For this part of the report, 11 crystals that contain titanium were calculated with PBE in CP2K, and their net spin moments per atom are given in the table. Before these calculations, all structures had been relaxed with PBE+D3(BJ). The mean atomic mass followed from the formula and was therefore not one of the calculated results.

```
crystal     structure  mean atomic mass (u)  net moment per atom (μB)
TiPt2Te5Se       P3m1                   128                     0.048
TiReSe4         P-6m2                    92                     0.093
TiReSe2S2        P3m1                    76                     0.078
TiTeS           P-6m2                    69                     0.033
TiV3Se4S4       P-6m2                    54                     0.208
TiVSe2S2         P3m1                    53                     0.134
Ti2ReMoS8        P3m1                    53                     0.028
Ti3VSe3S5        P3m1                    49                     0.068
TiCl3        P6_3/mcm                    39                     0.038
TiVS4           P-3m1                    38                     0.123
TiAlO3           P3m1                    25                     0.199
```

Within this set of crystals, net spin moment per atom and mean atomic mass showed no clear connection. The largest net spin moment per atom in the table was found for TiV3Se4S4, at 0.208 μB, while the smallest net spin moment per atom was that of Ti2ReMoS8, at 0.028 μB.